**Point defects in crystals that contain iron, with calculated maximum atomic spin moment, change in volume per atom and density of states near the Fermi level**

This table gives the maximum atomic spin moment, change in volume per atom and density of states near the Fermi level of 9 point defects in crystals that contain iron. The values come from LDA calculations run in the unnamed plane-wave code.

```
crystal,crystal structure,defect,max. spin moment of an atom (μB),change in volume (%),DOS within 0.4 eV of the Fermi level (states/eV per atom)
FeNiPt2,P4/mmm,"Pd-doped, cell of 32 atoms",3.0,1.045,1.03
MnFeNiPt,P4mm,"Ag-doped, cell of 32 atoms",2.9,1.429,1.00
MnFe5Se6,P-3m1,20% In,2.8,15.911,0.92
FeCo2Pt,C2/m,5.56% Ni,2.4,-0.021,1.19
Fe3CoB2,Fmm2,"16.7% Mn, +1.6% biaxial strain in the (010) plane",1.6,0.352,0.94
MnFe,CsCl type,12.5% Zn,1.6,0.460,1.52
Fe3Ni3Se8,C2/m,"Co-doped, cell of 28 atoms",0.8,-0.353,0.84
Fe7Mo6,R-3m,16.7% V,0.6,-1.278,1.29
TiFe2,P6_3/mmc,25% V,0.5,-1.709,1.34
```

Crystals with a larger change in volume per atom mostly have a larger maximum atomic spin moment as well. This is a tendency, and exceptions occur. Against the trend, the maximum atomic spin moment of MnFe5Se6 with 20% In is smaller than that of Pd-doped FeNiPt2, at 2.8 μB against 3.0 μB. This holds although the change in volume per atom of MnFe5Se6 with 20% In is larger, at 15.911 % against 1.045 %. For the 3 crystals that contain platinum, the maximum atomic spin moment averages 2.8 μB. For all others it averages 1.3 μB. The largest maximum atomic spin moment in the table belongs to Pd-doped FeNiPt2, at 3.0 μB. The smallest belongs to TiFe2 with 25% V, at 0.5 μB.